For 13 crystals of space group P3m1 I ran PBE+D4 calculations in CP2K to get the band gaps. The values are in the table. All geometries come from an earlier relaxation with PBEsol. I took the mean atomic mass from the formula, not from the calculations.

| crystal | band gap (eV) | mean atomic mass (u) |
|---|---|---|
| GaInAs2 | 0.000 | 84 |
| Ga3InAs4 | 0.000 | 78 |
| GaIn2SbN2 | 0.000 | 75 |
| Zn2Hg2Te2SeS | 0.000 | 112 |
| Zn2Hg2TeSe2S | 0.000 | 106 |
| GaIn2SbAs2 | 0.000 | 95 |
| ZnHgS2 | 0.304 | 83 |
| MgZnCd2O4 | 0.360 | 47 |
| Ga2AsP | 0.873 | 61 |
| InAlN2 | 1.033 | 42 |
| Al3Ga2InN6 | 1.312 | 35 |
| KLuMgH6 | 1.316 | 27 |
| MgZnCd2S4 | 1.649 | 55 |

I see a tendency for the mean atomic mass to be lower where the band gap is larger. I note ZnHgS2 as an exception. Against GaIn2SbN2, it has the larger band gap (0.304 eV against 0.000 eV), while its mean atomic mass is higher (83 u against 75 u). Mean band gap: 1.108 eV over the 3 crystals that contain magnesium, 0.352 eV over all others.

Band gaps from PBE+D4 are usually smaller than measured ones.